Computed minimum direct gaps of crystals that contain tin

This entry records minimum direct gaps of 14 crystals that contain tin. The values were calculated with SCAN, using GPAW. The crystal structures had been relaxed with PBE+D3(BJ) beforehand. The mean atomic mass needed no calculation beyond the formula.

| crystal | structure | minimum direct gap (eV) | mean atomic mass (u) |
|---|---|---|---|
| Pt2Sn2SeS7 | P3m1 | 1.48 | 77.6 |
| SnS2 | CdI2 type | 2.08 | 60.9 |
| SnS2 | P6_3mc | 1.71 | 60.9 |
| CdSnO2 | P4mm | 1.28 | 65.8 |
| ZrSnO4 | P-3m1 | 2.75 | 45.7 |
| SnO2 | CdI2 type | 2.30 | 50.2 |
| BaSnF4 | P4/nmm | 3.89 | 55.3 |
| Hf2Sn2SeS7 | P3m1 | 1.39 | 74.8 |
| TiSnSe2S2 | P3m1 | 0.48 | 64.8 |
| SnSeS | P6_3mc | 1.16 | 76.6 |
| SnSe2 | CdI2 type | 1.13 | 92.2 |
| Sn4SeS7 | Pm | 1.13 | 64.9 |
| Sn3SeS5 | P3m1 | 1.52 | 66.2 |
| ZnSnO2 | P4mm | 2.03 | 54.0 |

In most pairs of crystals, the one with the higher mean atomic mass had the smaller minimum direct gap. Pt2Sn2SeS7 and TiSnSe2S2 did not fit the tendency. Pt2Sn2SeS7 had the higher mean atomic mass, 77.6 u against 64.8 u, and still the larger minimum direct gap, 1.48 eV against 0.48 eV. Hf2Sn2SeS7 and Sn4SeS7 were a further exception: Hf2Sn2SeS7 had the higher mean atomic mass (74.8 u against 64.9 u), yet its minimum direct gap was larger than that of Sn4SeS7 (1.39 eV against 1.13 eV). The largest minimum direct gap was found for BaSnF4, at 3.89 eV. The smallest minimum direct gap was that of TiSnSe2S2, at 0.48 eV.